For this report, 10 films with (11-20) faces were studied. Their mean nearest-neighbour distance and surface energy, as calculated with CHGNet 0.3.0+D3(BJ) in the chgnet package, are shown in the table.

| crystal | crystal structure | film | mean nearest-neighbour distance (Å) | surface energy (J/m²) |
|---|---|---|---|---|
| LiAgCl2(11-20) | R3m | 6.0 Å | 2.36 | 0.256 |
| K2BrCl(11-20) | R-3m | 4.6 Å | 3.07 | 0.294 |
| MgZnTe2(11-20) | R3m | 8.8 Å | 2.63 | 0.335 |
| InP(11-20) | wurtzite | 8.3 Å | 2.51 | 0.386 |
| CdZnS2(11-20) | P3m1 | 6.0 Å | 2.35 | 0.451 |
| Zn2SeS(11-20) | R3m | 4.0 Å | 2.30 | 0.491 |
| Ga3AlAs4(11-20) | P3m1 | 6.1 Å | 2.44 | 0.540 |
| Al2GaAsP2(11-20) | P3m1 | 5.9 Å | 2.35 | 0.747 |
| LiCoO2(11-20) | R-3m | 4.3 Å | 1.87 | 1.250 |
| MgZnO2(11-20) | R-3m | 9.1 Å | 2.04 | 1.915 |

When the crystals are compared, those with a larger mean nearest-neighbour distance usually show a lower surface energy, though there may be exceptions. An exception is MgZnTe2(11-20): its mean nearest-neighbour distance is larger than that of LiAgCl2(11-20) (2.63 Å against 2.36 Å), yet its surface energy is higher (0.335 J/m² against 0.256 J/m²).